We ran LDA in VASP on 9 crystals of space group P-3m1. What came out is the maximum zone-centre phonon frequency without LO shift and mean nearest-neighbour distance you see in the table.

```
crystal   max. phonon at Γ, no LO shift (cm⁻¹)  mean nearest-neighbour distance (Å)
Ca2MgO3                                    574                                 2.25
BaSn2Bi2                                   101                                 3.15
Ca2CdO3                                    506                                 2.33
LaYO3                                      553                                 2.32
Pb3SeS2                                    236                                 2.95
Y3C2Br                                     548                                 2.52
Y2SO2                                      471                                 2.35
BaMg2Bi2                                   229                                 3.04
AlCo2Pb2                                   380                                 2.51
```

For the mean nearest-neighbour distance, the two ends are BaSn2Bi2 at 3.15 Å and Ca2MgO3 at 2.25 Å. The maximum zone-centre phonon frequency without LO shift and the mean nearest-neighbour distance mostly pull in opposite directions. The crystals with the higher maximum zone-centre phonon frequency without LO shift tend to have the smaller mean nearest-neighbour distance. Here's an exception. The maximum zone-centre phonon frequency without LO shift of Y3C2Br, 548 cm⁻¹, is higher than the 471 cm⁻¹ of Y2SO2. Even so, the mean nearest-neighbour distance of Y3C2Br is larger: 2.52 Å, where Y2SO2 has 2.35 Å.